Density and volume per atom for crystals that contain nickel

The table lists 11 crystals that contain nickel with their density and volume per atom, calculated with EAM in LAMMPS. The mean atomic mass is not a calculated result. It follows from the formula.

```
crystal        structure  mean atomic mass (u)  density (g/cm³)  volume per atom (Å³)
NiCu             WC type                  61.1              8.8                11.525
Ni3Au         Cu3Au type                  93.3             12.5                12.375
Fe2Co3Ni6Pt           Pm                  69.6             10.3                11.188
Co3NiPt             P3m1                  86.1             11.2                12.723
FeCoNi2             P4mm                  58.0              8.7                11.126
Fe2Ni        cubic Laves                  56.8              8.5                11.051
Co3Ni3Pd              R3                  65.6              9.3                11.669
Ni7Au              Fm-3m                  76.0             10.8                11.633
CoNi2Pt3          P4/mmm                 126.9             16.6                12.700
CoNiCu3Pt           P3m1                  83.9             11.7                11.920
Co5Ni2Pt3         P4/mmm                  99.7             13.7                12.123
```

As a rule, the volume per atom rises with the mean atomic mass in this table. Co5Ni2Pt3 and Co3NiPt run against this. Co5Ni2Pt3 has the higher mean atomic mass (99.7 u against 86.1 u), but its volume per atom, 12.123 Å³, is smaller than the 12.723 Å³ of Co3NiPt. The volume per atom of Co3NiPt, 12.723 Å³, is the largest volume per atom in the table. At the other end stands Fe2Ni with 11.051 Å³.